### Crystals of space group P4/nmm: calculated volume per atom and band gap

This table records the calculated volume per atom and band gap for 10 crystals of space group P4/nmm. All calculations were done with AM05 in SIESTA.

| crystal | volume per atom (Å³) | band gap (eV) |
|---|---|---|
| CaClF | 17.108 | 5.77 |
| Na2BrCl | 25.314 | 4.47 |
| PbClF | 20.383 | 3.38 |
| SnClF | 19.463 | 2.43 |
| LaCuSO | 16.408 | 1.68 |
| SrTiN2 | 14.356 | 0.68 |
| SrSnN2 | 16.931 | 0.35 |
| TiAg | 16.416 | 0.00 |
| Cu2Ag | 13.725 | 0.00 |
| InCu2 | 15.411 | 0.00 |

The volume per atom ranged from 13.725 Å³ for Cu2Ag to 25.314 Å³ for Na2BrCl, so these two crystals had the smallest and the largest volume per atom in the set. A larger band gap tended to go with a larger volume per atom in this set. The tendency did not hold for SrTiN2 and TiAg. Although the band gap of SrTiN2 was larger (0.68 eV, compared with 0.00 eV), its volume per atom came out smaller (14.356 Å³, compared with 16.416 Å³). CaClF and PbClF were a further exception: CaClF had the larger band gap of the two (5.77 eV against 3.38 eV), yet its volume per atom was smaller than that of PbClF (17.108 Å³ against 20.383 Å³). A mean volume per atom of 20.567 Å³ was found for the 4 crystals that contain chlorine, and one of 15.541 Å³ for all others.